### Films that contain carbon, calculated density of states near the Fermi level and surface energy

The following values of density of states near the Fermi level and surface energy were calculated for 17 films that contain carbon with PBE, using GPAW 26.7.0.

```
crystal,crystal structure,film,DOS within 0.2 eV of the Fermi level (states/eV per atom),surface energy (J/m²)
Nb2CO(11-20),P-6m2,4.5 Å,0.876,2.488
HfMoC(11-20),P3m1,7.8 Å,0.785,2.671
WMoC(100),I-4m2,6.5 Å,0.612,2.212
NbW3C4(100),Imm2,5.9 Å,0.606,3.326
VC(001),rock salt,18.8 Å,0.570,1.187
Nb3CN2(010),Immm,4.4 Å,0.529,1.253
NbC(10-10),NiAs type,5.4 Å,0.458,2.397
HfNbCN(110),P4/mmm,6.7 Å,0.440,1.490
Zr4Hf2C3N3(100),C2/m,9.8 Å,0.428,3.121
HfC(110),rock salt,8.2 Å,0.413,3.602
NbSiC2(11-20),P3m1,9.7 Å,0.384,1.706
HfNbC2(11-20),R-3m,9.7 Å,0.377,3.318
V2BC(110),P4/mmm,6.3 Å,0.284,1.376
Zr2TiC3(001),Immm,19.5 Å,0.260,3.176
Hf2CN(100),C2/m,14.6 Å,0.250,3.225
Si2GeC(11-20),P3m1,8.7 Å,0.177,0.196
ZrHfC2(110),P4/mmm,9.4 Å,0.174,1.696
```

Of the crystals listed, Nb2CO(11-20) has the highest density of states near the Fermi level (0.876 states/eV per atom) and ZrHfC2(110) the lowest density of states near the Fermi level (0.174 states/eV per atom). The density of states near the Fermi level and the surface energy show no clear relation in this table.